Below you will find 8 silicon-doped crystals. Their distance to the site's neighbours and density of states near the Fermi level were calculated with r2SCAN, and the unnamed code was the program used.

```
crystal  crystal structure                      defect  mean distance to neighbours (Å)  DOS within 0.4 eV of the Fermi level (states/eV per atom)
Pt                     fcc  Si-doped, cell of 27 atoms                             2.73                                                      1.278
Mo                     bcc  Si-doped, cell of 32 atoms                             2.74                                                      0.575
V2GaC             P6_3/mmc  Si-doped, cell of 32 atoms                             2.78                                                      0.560
Nb2C             CdI2 type  Si-doped, cell of 27 atoms                             2.37                                                      0.472
Mn2GaCo              F-43m  Si-doped, cell of 32 atoms                             2.50                                                      0.345
Cu3AsS4              I-42m  Si-doped, cell of 32 atoms                             2.15                                                      0.336
Au                     fcc  Si-doped, cell of 27 atoms                             2.88                                                      0.304
AlB2                P6/mmm  Si-doped, cell of 24 atoms                             2.40                                                      0.124
```

A quick scan shows that the distance to the site's neighbours ranges from 2.15 Å for Si-doped Cu3AsS4 up to 2.88 Å for Si-doped Au. In this set of crystals, the density of states near the Fermi level does not tell us much about the distance to the site's neighbours. The two show no clear connection.